This table brings together 7 crystals that contain tantalum and reports their transverse speed of sound and elastic constant C44, which we compute with PET-MAD-S 1.6 in UPET.

```
crystal       structure  transverse speed of sound (km/s)  C44 (GPa)
TaWSi2Ge2          P4mm                             3.658     169.17
Ta4Al3           P6/mmm                             3.128      96.65
LiTaO3              R3c                             3.449      91.50
TiTaAlRu           P4mm                             2.527      77.14
Zr2HfTa2N5         R-3m                             3.103     171.15
TaNb2       cubic Laves                             1.897      33.95
TaNb6            I4/mmm                             1.119       6.25
```

As a rule, the crystals with the higher transverse speed of sound also show the higher elastic constant C44. One exception involves LiTaO3 and Zr2HfTa2N5. Although LiTaO3 has the higher transverse speed of sound, with 3.449 km/s against 3.103 km/s, its elastic constant C44 of 91.50 GPa is lower than that of Zr2HfTa2N5, 171.15 GPa. For Ta4Al3 the transverse speed of sound is 3.128 km/s and for Zr2HfTa2N5 it is 3.103 km/s, almost the same, but the elastic constant C44 reaches 96.65 GPa and 171.15 GPa respectively. Of all entries, Zr2HfTa2N5 shows the highest elastic constant C44 (171.15 GPa), while TaNb6 shows the lowest (6.25 GPa).